Computed densities of states near the Fermi level of crystals of four elements

For 6 crystals of four elements, densities of states near the Fermi level were calculated with MS2 in VASP and are given in the table. Relaxation of the structures had been done with r2SCAN, ahead of the calculations listed here. Unlike the other columns, the mean atomic mass followed directly from the formula.

```
crystal,DOS within 0.2 eV of the Fermi level (states/eV per atom),mean atomic mass (u)
TiTaWC3,0.30,74.78
V3W2MoSi3,0.58,77.86
VW2Si3Ge3,0.29,80.09
TaNbWC3,0.37,82.29
NbW2Si3Ge3,0.25,84.75
TaW2Si3Ge3,0.23,94.53
```

On the whole, a higher mean atomic mass went with a lower density of states near the Fermi level in this table. Against this tendency, V3W2MoSi3 had a higher mean atomic mass than TiTaWC3 (77.86 u and 74.78 u) but a higher density of states near the Fermi level (0.58 states/eV per atom and 0.30 states/eV per atom). Of the crystals listed, V3W2MoSi3 had the highest density of states near the Fermi level, 0.58 states/eV per atom, and TaW2Si3Ge3 the lowest density of states near the Fermi level, 0.23 states/eV per atom. Crystals that contain germanium, 3 in all, averaged 0.26 states/eV per atom in density of states near the Fermi level, against 0.42 states/eV per atom for the remaining ones.